### Point defects in crystals that contain molybdenum: defect formation energy and gap between filled and empty levels

The table below covers 13 point defects in crystals that contain molybdenum and gives the defect formation energy and gap between filled and empty levels of each. PBEsol calculations in VASP 6.6.1 supply every value.

```
crystal    crystal structure                                                            defect  defect formation energy (eV)  gap between filled and empty levels (eV)
MgMoH2O5                 P-1                                      Mg vacancy, cell of 35 atoms                          8.70                                     3.058
W2MoS6                     –         S vacancy (next to 2 Mo and 1 W), sheet, cell of 26 atoms                          2.99                                     1.039
MoTe2                      –                               Te vacancy, sheet, cell of 35 atoms                          2.07                                     0.875
WMo2S6                     –                                W vacancy, sheet, cell of 35 atoms                          7.46                                     0.128
W3MoO12                   P4                                  H interstitial, cell of 33 atoms                          2.30                                     0.119
SrMoSnO6                P312                                 Sn interstitial, cell of 28 atoms                          1.40                                     0.088
Mo3Se2S4                   –        Mo vacancy (next to 3 S and 3 Se), sheet, cell of 26 atoms                          6.79                                     0.039
WMoSi4                    P2                  W-on-Mo antisite (site 2 of 3), cell of 36 atoms                          0.60                                     0.016
WMoO6                   P4cc                         O vacancy (next to 1 W), cell of 31 atoms                          2.80                                     0.000
Li2HfMoO6                 R3                        Li vacancy (3-fold site), cell of 39 atoms                          4.98                                     0.000
W2MoSi6                 C222  Mo-on-Si antisite (next to 3 Mo, 5 Si and 2 W), cell of 36 atoms                          2.86                                     0.000
Ba2ZnMoO6              Fm-3m                                      Mo vacancy, cell of 39 atoms                         15.71                                     0.000
Sr2NiMoO6               I4/m                                      Sr vacancy, cell of 39 atoms                          6.81                                     0.000
```

The gap between filled and empty levels and the defect formation energy show no clear relation in this table. All defects are neutral. Their energies assume that atoms are exchanged with the pure elements.